Calculated maximum zone-centre phonon frequency without LO shift and mean nearest-neighbour distance for crystals of space group C2/m

Here we have 14 crystals of space group C2/m, and the table gives their maximum zone-centre phonon frequency without LO shift and mean nearest-neighbour distance as we calculate them with rigid-ion Morse in LAMMPS 22 Jul 2025. The mean atomic mass in the table doesn't come from the calculations. We get it straight from the formula.

| crystal | max. phonon at Γ, no LO shift (cm⁻¹) | mean atomic mass (u) | mean nearest-neighbour distance (Å) |
|---|---|---|---|
| Sc2Ge2O7 | 1054 | 31.6 | 1.79 |
| SiGe2SnO8 | 961 | 35.0 | 1.87 |
| Mg2SiSn2O8 | 838 | 34.0 | 1.90 |
| Mg2GeSn2O8 | 811 | 37.4 | 1.94 |
| Sc2Sn2O7 | 983 | 39.9 | 1.95 |
| ZrTiO4 | 987 | 33.8 | 1.96 |
| MgZn3O4 | 715 | 35.6 | 2.08 |
| CaZnO2 | 642 | 34.4 | 2.10 |
| MgNiO2 | 706 | 28.7 | 2.10 |
| MgCo3O4 | 681 | 33.1 | 2.12 |
| Sr2ZrSnO6 | 899 | 48.1 | 2.16 |
| Ca5Zn2O7 | 611 | 31.7 | 2.20 |
| Ba4TiSnO8 | 700 | 60.3 | 2.21 |
| SrCa3O4 | 534 | 34.0 | 2.40 |

If we scan the maximum zone-centre phonon frequency without LO shift column, Sc2Ge2O7 comes out on top and SrCa3O4 ends up at the bottom. If we compare any two crystals, the one with the larger mean nearest-neighbour distance most often has the lower maximum zone-centre phonon frequency without LO shift.

One exception shows up with ZrTiO4 and Mg2SiSn2O8: ZrTiO4 has the larger mean nearest-neighbour distance (1.96 Å against 1.90 Å), and still its maximum zone-centre phonon frequency without LO shift is higher, 987 cm⁻¹ against 838 cm⁻¹. Among these crystals, 3 contain calcium. Their maximum zone-centre phonon frequency without LO shift averages 596 cm⁻¹, compared with 849 cm⁻¹ for the others.